### Computed band gap, electron affinity and ionisation energy of films with (110) faces

Calculations with HSE06 in VASP gave the band gap, electron affinity and ionisation energy for 13 films with (110) faces, which are tabulated below. Prior to these calculations, the structures were relaxed with PBEsol.

\begin{tabular}{lrrrrr}
\hline
crystal & crystal structure & film & band gap (eV) & electron affinity (eV) & ionisation energy (eV) \\
\hline
HfTiO4(110) & I4\_1md & 7.1 Å & 4.2 & 4.46 & 8.689 \\
CsF(110) & rock salt & 12.8 Å & 5.7 & 0.83 & 6.522 \\
PbCl2(110) & fluorite & 7.3 Å & 4.1 & 3.04 & 7.147 \\
Lu2Si2O7(110) & C2/m & 10.6 Å & 5.8 & 2.07 & 7.838 \\
AlAs(110) & zinc blende & 4.0 Å & 2.6 & 3.51 & 6.124 \\
NaLiCl2(110) & P4/mmm & 10.7 Å & 6.6 & 1.13 & 7.722 \\
SiC(110) & zinc blende & 7.7 Å, H-capped & 3.0 & 2.74 & 5.767 \\
CsCl(110) & rock salt & 7.3 Å & 5.1 & 1.17 & 6.278 \\
SiGe(110) & zinc blende & 5.9 Å, H-capped & 2.2 & 2.91 & 5.130 \\
KNaLi2Te2(110) & Pmma & 7.0 Å & 2.5 & 2.42 & 4.920 \\
NiWO4(110) & P2/c & 7.1 Å & 3.4 & 5.33 & 8.722 \\
GeSn(110) & zinc blende & 6.5 Å, H-capped & 1.7 & 3.30 & 4.970 \\
RbI(110) & CsCl type & 9.2 Å & 4.1 & 1.48 & 5.581 \\
\hline
\end{tabular}

Across the table, the band gap and the ionisation energy mostly increased together. One deviation concerned CsF(110) and NiWO4(110). Although CsF(110) had the larger band gap, with 5.7 eV against 3.4 eV, its ionisation energy (6.522 eV) was lower than that of NiWO4(110) (8.722 eV).